# The minimum direct gaps of crystals of three elements

For 10 crystals of three elements, the minimum direct gaps were calculated with LDA, using Elk 10.4.9. The table collects the results. The structures used here come from an earlier relaxation with rVV10. The mean atomic mass in the table follows from the formula alone and needs no calculation.

| crystal | structure | minimum direct gap (eV) | mean atomic mass (u) |
|---|---|---|---|
| B2PN | P-6m2 | 0.50 | 16.65 |
| Al2PN | P-6m2 | 1.03 | 24.74 |
| ZrSeS | P3m1 | 1.15 | 67.42 |
| Ge4Se3S | Pm | 0.99 | 69.94 |
| PtSnS4 | P-3m1 | 1.16 | 73.67 |
| Ge2TeSe | Pmc2_1 | 0.53 | 87.96 |
| WMoSe4 | P-6m2 | 1.18 | 99.28 |
| ZnPbSe2 | P6_3mc | 0.87 | 107.63 |
| ZnPbTe2 | P6_3mc | 0.96 | 131.94 |
| W2Te3Se | P3m1 | 0.75 | 138.24 |

No clear connection between the mean atomic mass and the minimum direct gap appears among these crystals. The largest minimum direct gap belongs to WMoSe4 (1.18 eV), the smallest minimum direct gap to B2PN (0.50 eV).